All values in the table come from PBE calculations in VASP, and they cover the band gap and mean nearest-neighbour distance of 9 sheets that contain scandium.

| crystal | band gap (eV) | mean nearest-neighbour distance (Å) |
|---|---|---|
| Sc2Ge2S5 | 1.06 | 2.6092 |
| ScSnSbS4 | 1.04 | 2.6953 |
| Sc2Sb2Te2SeS3 | 1.43 | 2.6974 |
| ScSbAs2Te4Se2 | 0.65 | 2.7362 |
| ScSnSbSe4 | 0.87 | 2.8175 |
| ScBi3Te3Se3 | 0.77 | 2.8657 |
| Sc3BiSb4Te8Se4 | 0.85 | 2.8710 |
| Sc3Sb5Te12 | 0.67 | 2.9446 |
| ScSnSbTe4 | 0.62 | 3.0174 |

Of all the crystals here, ScSnSbTe4 has the largest mean nearest-neighbour distance (3.0174 Å) and Sc2Ge2S5 the smallest (2.6092 Å). There is a tendency for a larger band gap to come with a smaller mean nearest-neighbour distance. Sc3BiSb4Te8Se4 and ScSbAs2Te4Se2 go the other way. The band gap is 0.85 eV for Sc3BiSb4Te8Se4 and 0.65 eV for ScSbAs2Te4Se2, so larger for Sc3BiSb4Te8Se4, but the mean nearest-neighbour distance of Sc3BiSb4Te8Se4 is larger, 2.8710 Å against 2.7362 Å.